**Formation energy, density and mean nearest-neighbour distance of crystals of space group I4/mmm that contain gallium, calculated**

The table gives formation energy, density and mean nearest-neighbour distance of 13 crystals of space group I4/mmm that contain gallium. These are calculated values, obtained with PET-OMat-S in UPET. Mean atomic mass is included for reference. It is derived from the formula alone.

| crystal | formation energy (eV/atom) | mean atomic mass (u) | density (g/cm³) | mean nearest-neighbour distance (Å) |
|---|---|---|---|---|
| YGa2Pt2 | -0.87 | 123.70 | 11.15 | 2.64 |
| La12AlGaAs2 | -0.38 | 119.59 | 6.74 | 3.44 |
| HfGa2Co2 | -0.24 | 87.16 | 9.80 | 2.45 |
| EuGa4 | -0.45 | 86.17 | 6.83 | 2.73 |
| GaNi4Sn2Sb | 0.07 | 82.96 | 7.97 | 2.52 |
| NbGa3 | -0.29 | 75.52 | 7.78 | 2.71 |
| EuAl2Ga2 | -0.43 | 69.07 | 5.61 | 2.71 |
| TiCr2Ga5 | -0.10 | 62.56 | 6.86 | 2.63 |
| Mn3Ga | -0.08 | 58.63 | 7.83 | 2.56 |
| Y2GaN3 | -1.08 | 48.26 | 5.92 | 2.20 |
| Y2Ga3N5 | -0.64 | 45.70 | 6.22 | 2.05 |
| Al2Ga | 0.03 | 41.23 | 4.02 | 2.86 |
| Sc3Ga2N5 | -1.14 | 34.43 | 5.21 | 2.18 |

Sorting by density roughly sorts by mean atomic mass too. A higher density mostly means a higher mean atomic mass. Mn3Ga and La12AlGaAs2 go against this. Mn3Ga has the higher density (7.83 g/cm³ against 6.74 g/cm³), yet its mean atomic mass is lower: 58.63 u against 119.59 u. La12AlGaAs2 has the heavier atoms but is still the less dense of the two. Its atoms take up more room: 29.47 Å³ per atom against 12.44 Å³ for Mn3Ga. Density is mean atomic mass over volume per atom, so this accounts for the difference. Grouped by whether they contain aluminium: mean density is 5.46 g/cm³ for the 3 that do and 7.56 g/cm³ for those that do not.